The following table holds calculated values of the maximum zone-centre phonon frequency without LO shift, Young's modulus and transverse speed of sound for 21 crystals of space group I4/mmm. The calculations were done with SevenNet-l3i5 in SevenNet.

| crystal | max. phonon at Γ, no LO shift (cm⁻¹) | Young's modulus (GPa) | transverse speed of sound (km/s) |
|---|---|---|---|
| Mg2Bi | 220.47 | 24.95 | 1.268 |
| SnPb4Se5 | 134.49 | 55.50 | 1.687 |
| Na2PbO2 | 437.55 | 45.82 | 1.778 |
| Ni2IrSi6 | 357.88 | 70.23 | 1.983 |
| La2ScO2 | 441.74 | 45.63 | 2.051 |
| Ca5Te4O | 442.47 | 47.00 | 2.136 |
| Cr2Ga | 309.78 | 107.84 | 2.256 |
| Ni2RuSi6 | 384.85 | 75.02 | 2.263 |
| AlIr7 | 255.27 | 297.46 | 2.356 |
| Ni4Ir5 | 246.24 | 273.98 | 2.485 |
| Ni4Ru5 | 272.61 | 204.13 | 2.614 |
| Co2NiAg | 264.91 | 174.62 | 2.645 |
| Fe2Ni | 233.19 | 166.21 | 2.765 |
| Zr2N2O | 726.89 | 88.96 | 2.786 |
| Al4CoNiRu2 | 333.68 | 167.83 | 2.999 |
| Co2NiCu | 303.93 | 224.63 | 3.051 |
| Ti2N2O | 693.30 | 85.99 | 3.063 |
| CoNi3 | 318.53 | 269.05 | 3.378 |
| Hf3C2N | 620.28 | 388.43 | 3.478 |
| Zr2HfN3 | 497.18 | 315.80 | 3.644 |
| Zr2HfCN2 | 577.24 | 349.46 | 3.933 |

- A tendency can be seen for the transverse speed of sound to be higher where the Young's modulus is higher.
- Against this tendency, AlIr7 has a higher Young's modulus than Ti2N2O (297.46 GPa against 85.99 GPa) and still a lower transverse speed of sound (2.356 km/s against 3.063 km/s).
- The 3 crystals that contain hafnium have a mean Young's modulus of 351.23 GPa, and the others one of 134.71 GPa.